# Maximum atomic spin moment, work function and density of states near the Fermi level computed for films that contain tin

This table contains calculated values of the maximum atomic spin moment, work function and density of states near the Fermi level for 7 films that contain tin. The calculations were made with r2SCAN in VASP. The calculations were based on structures previously relaxed with PBEsol.

| crystal | crystal structure | film | max. spin moment of an atom (μB) | work function (eV) | DOS within 0.2 eV of the Fermi level (states/eV per atom) |
|---|---|---|---|---|---|
| MnCu2Sn(001) | Cmcm | 4.3 Å | 4.116 | 4.437 | 0.42 |
| MnRh2Sn(110) | Heusler | 6.6 Å | 4.188 | 4.477 | 0.51 |
| MnSn2(101) | I4/mcm | 6.2 Å | 3.454 | 4.306 | 0.59 |
| MnNi2Sn(110) | Heusler | 8.4 Å | 4.068 | 4.452 | 0.59 |
| CoSn(10-10) | P6/mmm | 10.5 Å | 1.366 | 4.341 | 0.62 |
| Fe5Ge3Sn2(10-10) | – | 7 Å, Sn at the surface | 2.498 | 4.388 | 0.66 |
| CaMnSn(100) | P4/nmm | 6.7 Å | 3.830 | 3.419 | 0.67 |

CaMnSn(100) has the highest density of states near the Fermi level of the table, 0.67 states/eV per atom, and MnCu2Sn(001) the lowest, 0.42 states/eV per atom. The work function mostly decreases as the density of states near the Fermi level increases. This does not hold for Fe5Ge3Sn2(10-10) and MnSn2(101). The density of states near the Fermi level of Fe5Ge3Sn2(10-10) is higher, 0.66 states/eV per atom against 0.59 states/eV per atom, while its work function is larger, 4.388 eV against 4.306 eV.